## Computed band gaps of crystals of space group P2_1/c

This table collects calculated values of band gaps for 6 crystals of space group P2_1/c. The calculations used HSE06 as implemented in the unnamed code. The calculations start from structures relaxed with another method, PBE. The column of mean atomic masses is taken from the formulas rather than computed.

| crystal | band gap (eV) | mean atomic mass (u) |
|---|---|---|
| HfO2 | 5.65 | 70.2 |
| Gd2LuScO6 | 6.27 | 63.0 |
| ZrO2 | 5.20 | 41.1 |
| ScAl2InO6 | 3.47 | 31.0 |
| Ba2CoH6O6 | 4.63 | 29.0 |
| TiO2 | 3.87 | 26.6 |

Of all crystals in the table, Gd2LuScO6 has the largest band gap, at 6.27 eV. The smallest band gap belongs to ScAl2InO6, at 3.47 eV. Where the mean atomic mass is higher, the band gap is usually larger too. HfO2 and Gd2LuScO6 form an exception. The mean atomic mass of HfO2 (70.2 u) is higher than that of Gd2LuScO6 (63.0 u). Even so, the band gap of HfO2 (5.65 eV) is smaller than that of Gd2LuScO6 (6.27 eV).